Each row below is one of 9 films that contain oxygen, with its ionisation energy, band gap and electron affinity as calculated by GPAW 26.7.0 using LDA. The structures used here were relaxed beforehand with PBEsol.

```
crystal       crystal structure    film  ionisation energy (eV)  band gap (eV)  electron affinity (eV)
SnSiO4(100)             P-42_1m   6.7 Å                   7.802          1.748                     6.1
MgCu2O3(100)               Pmmn   8.0 Å                   4.838          0.183                     4.7
Ta2O5(110)                 Cmmm  11.1 Å                   6.828          2.330                     4.5
SiO2(100)                rutile   6.3 Å                   8.865          4.591                     4.3
SiGeN2O(010)                 Cc  11.3 Å                   6.721          2.483                     4.2
ZrO2(001)                P2_1/c   5.2 Å                   7.434          3.666                     3.8
LiAlO2(001)            P4_12_12   4.7 Å                   6.396          3.494                     2.9
HfO2(001)                rutile   8.0 Å                   5.594          3.039                     2.6
Al2O3(0001)                R-3c   8.7 Å                   7.067          4.936                     2.1
```

- At the upper end of the electron affinity range is SnSiO4(100), with 6.1 eV. At the lower end is Al2O3(0001), with 2.1 eV.
- On the whole, electron affinity and band gap move in opposite directions here: a larger electron affinity usually comes with a smaller band gap.
- An example that goes the other way: the electron affinity of SiO2(100) (4.3 eV) is larger than that of HfO2(001) (2.6 eV), and still SiO2(100) has a larger band gap, 4.591 eV compared with 3.039 eV.
- The mean electron affinity is 4.9 eV for the 3 crystals that contain silicon and 3.4 eV for all the others.